I used MACE with MACE-MPA-0 to calculate the elastic constant C12, density, mean nearest-neighbour distance and Poisson's ratio for 10 crystals of four elements. The table gives the values I obtained.

```
crystal              C12 (GPa)  density (g/cm³)  mean nearest-neighbour distance (Å)  Poisson's ratio
Ba3ZrNb2O9 (P4/mmm)      88.47             6.28                                2.255           0.2891
Ba2SbPO6 (Fm-3m)        106.57             6.28                                2.066           0.3335
Zr3HfRu2N6 (P-3m1)      157.17             8.72                                2.227           0.3212
Ba2LaRuO6 (R-3)         112.41             6.29                                2.190           0.3892
NbCrWN3 (P3m1)          245.07            10.38                                2.110           0.3155
AlFe6SnC2 (Fm-3m)       114.79             7.55                                2.065           0.2699
Mg4TiSnO8 (F-43m)       110.10             4.13                                1.966           0.2916
Sc4Cu3AgO8 (R-3m)        72.39             4.69                                1.953           0.3637
Cs2AuSbI6 (P4/mmm)       11.68             4.93                                3.239           0.2989
YScIn2N4 (R3m)           98.29             6.61                                2.345           0.2581
```

I found the highest elastic constant C12 for NbCrWN3, at 245.07 GPa, while the lowest belongs to Cs2AuSbI6, at 11.68 GPa. In general I found that a higher elastic constant C12 goes together with a higher density, but not in every case. For Mg4TiSnO8 and Ba3ZrNb2O9, the relation is reversed. The elastic constant C12 of Mg4TiSnO8 is higher (110.10 GPa against 88.47 GPa), but its density is lower (4.13 g/cm³ against 6.28 g/cm³). If I only take the 3 crystals that contain nitrogen, the mean elastic constant C12 is 166.84 GPa. The other crystals give a mean of 88.06 GPa.